This table collects calculated values of maximum atomic spin moments for 17 crystals of space group R3. The calculations used r2SCAN as implemented in VASP. The crystal structures had been relaxed beforehand with a different method, PBE+U. The formula alone fixes the mean atomic mass listed in the table.

| crystal | mean atomic mass (u) | max. spin moment of an atom (μB) |
|---|---|---|
| Mn3Co3B4O12 | 26 | 4.5 |
| YMn2SbO6 | 42 | 4.5 |
| ScNbMn2O6 | 34 | 4.5 |
| MgTi2MnO6 | 27 | 4.5 |
| ScFe2BiO6 | 46 | 4.0 |
| KFeP3O9 | 24 | 3.7 |
| Ti2FeNiO6 | 31 | 3.7 |
| Co3PO4F3 | 30 | 2.7 |
| Cr4Co3CuO12 | 32 | 2.6 |
| YV2SbO6 | 41 | 2.5 |
| NiP3O9 | 23 | 2.1 |
| Ni3WO6 | 46 | 1.7 |
| VNi2TeO6 | 39 | 1.6 |
| Ni4B6O15 | 22 | 1.2 |
| Na2VTeO6 | 32 | 0.9 |
| LiV2ZnO6 | 27 | 0.8 |
| NbVPbO6 | 50 | 0.0 |

Sorting the crystals by mean atomic mass leaves their maximum atomic spin moments without a recognizable pattern. The 4 crystals that contain manganese have a mean maximum atomic spin moment of 4.5 μB. The others average 2.1 μB.